The distance to the site's neighbours and change in volume per atom shown for these 7 point defects in crystals that contain arsenic come from PBE calculations run in GPAW.

```
crystal       crystal structure                      defect  mean distance to neighbours (Å)  change in volume (%)
Ga3InAs4                  P-43m                    12.5% Si                           2.4715                  −0.7
Al3Ga2SbAs4                 R3m  Zn-doped, cell of 30 atoms                           2.4882                  −0.4
Al5Ga3As8                  P3m1  Ge-doped, cell of 48 atoms                           2.5556                   0.4
ZnSnAsP                    Pmm2  Cd-doped, cell of 32 atoms                           2.5919                   1.4
Al2In2SbAs2P               Pmm2                      25% Se                           2.6941                   2.0
In6Sb2As3P                 P3m1  Sn-doped, cell of 36 atoms                           2.7620                   0.8
In4As3P                    Cmm2                    16.7% Sn                           2.8015                   2.9
```

The change in volume per atom and the distance to the site's neighbours mostly rise together across the table. Cd-doped ZnSnAsP has a larger change in volume per atom than Sn-doped In6Sb2As3P (1.4 % against 0.8 %). Its distance to the site's neighbours, at 2.5919 Å, is nevertheless smaller than the 2.7620 Å of Sn-doped In6Sb2As3P.

At 2.8015 Å, the distance to the site's neighbours of In4As3P with 16.7% Sn is the largest in the table. That of Ga3InAs4 with 12.5% Si, at 2.4715 Å, is the smallest. The 3 crystals that contain gallium have a mean distance to the site's neighbours of 2.5051 Å. The others average 2.7124 Å.